The maximum gap near the Fermi level and distance to the site's neighbours given below for 19 point defects in crystals that contain carbon come from calculations with r2SCAN in the unnamed code.

| crystal | crystal structure | defect | max. gap near the Fermi level (eV) | mean distance to neighbours (Å) |
|---|---|---|---|---|
| Si10GeC | Cm | P-doped, cell of 36 atoms | 0.280 | 2.36 |
| In2CS | R3m | Si-doped, cell of 52 atoms | 0.327 | 1.79 |
| Cd2AgCCl | P4mm | Ni-doped, cell of 30 atoms | 0.418 | 1.91 |
| C | – | 3.12% Li, sheet | 0.435 | 2.07 |
| Sc4C3 | R-3m | 4.76% N | 0.495 | 2.41 |
| Mg2C | antifluorite | 6.25% Se | 0.551 | 2.41 |
| Al2CS | R3m | N-doped, −3.6% biaxial strain in the (0001) plane, cell of 28 atoms | 1.224 | 1.94 |
| CuCSN | R3m | 25% Cd | 1.308 | 2.30 |
| SiC | R3m | 4.17% B | 1.376 | 1.94 |
| ZrSiC2 | R3m | Ga-doped, cell of 28 atoms | 1.417 | 2.15 |
| ZnCN2 | I-42d | Ga-doped, cell of 32 atoms | 2.092 | 1.76 |
| CuBC4N4 | P-43m | Al-doped, cell of 40 atoms | 2.384 | 1.83 |
| CdCN2 | R-3m | 6.25% Ga | 2.490 | 2.10 |
| Al4CO4 | Cmc2_1 | 6.25% S | 2.562 | 2.20 |
| AgCSN | C2/c | Te-doped, cell of 32 atoms | 2.574 | 2.03 |
| GeC | wurtzite | Al-doped, cell of 48 atoms | 2.699 | 2.00 |
| RbCOF3 | P2_1/c | N-doped, cell of 24 atoms | 3.610 | 1.30 |
| AgBC4N4 | P-43m | Ga-doped, cell of 40 atoms | 4.473 | 1.95 |
| KCaCO3F | P-6m2 | Ba-doped, cell of 28 atoms | 4.739 | 2.76 |

The largest maximum gap near the Fermi level in the table belongs to Ba-doped KCaCO3F, at 4.739 eV, while P-doped Si10GeC has the smallest, at 0.280 eV. Within this table, the distance to the site's neighbours and the maximum gap near the Fermi level show no clear relation to each other. N-doped Al2CS and Ga-doped AgBC4N4 differ little in distance to the site's neighbours, at 1.94 Å and 1.95 Å, but clearly in maximum gap near the Fermi level, at 1.224 eV and 4.473 eV.